Crystals of three elements: degree of spin polarisation near the Fermi level, Fermi velocity and density of states near the Fermi level

Using rev-vdW-DF2 as implemented in VASP, the degree of spin polarisation near the Fermi level, Fermi velocity and density of states near the Fermi level of 6 crystals of three elements were calculated. The results are shown below. Structural relaxation had been done earlier, with PBEsol.

| crystal | degree of spin polarisation (%) | mean Fermi velocity (×10⁵ m/s) | DOS within 0.2 eV of the Fermi level (states/eV per atom) |
|---|---|---|---|
| VNiSi (half-Heusler) | 76.8 | 1.428 | 1.342 |
| FeCoNi (P3m1) | 58.4 | 2.378 | 1.298 |
| NiMoSi (half-Heusler) | 15.9 | 2.072 | 1.182 |
| Fe2AsBr (P-6m2) | 53.2 | 2.025 | 0.920 |
| V2MnCo (P4/mmm) | 38.0 | 2.551 | 0.892 |
| MnGaNi2 (Heusler) | 31.2 | 4.186 | 0.678 |

In general, the degree of spin polarisation near the Fermi level tends to be higher where the density of states near the Fermi level is higher, though not in every case. Not every pair follows the pattern. For NiMoSi and V2MnCo, the densities of states near the Fermi level are 1.182 states/eV per atom and 0.892 states/eV per atom, so NiMoSi has the higher density of states near the Fermi level, yet the degrees of spin polarisation near the Fermi level are 15.9 % and 38.0 %, and the degree of spin polarisation near the Fermi level of NiMoSi is the lower one. At 76.8 %, the degree of spin polarisation near the Fermi level of VNiSi is the highest listed here. The lowest value, 15.9 %, is that of NiMoSi.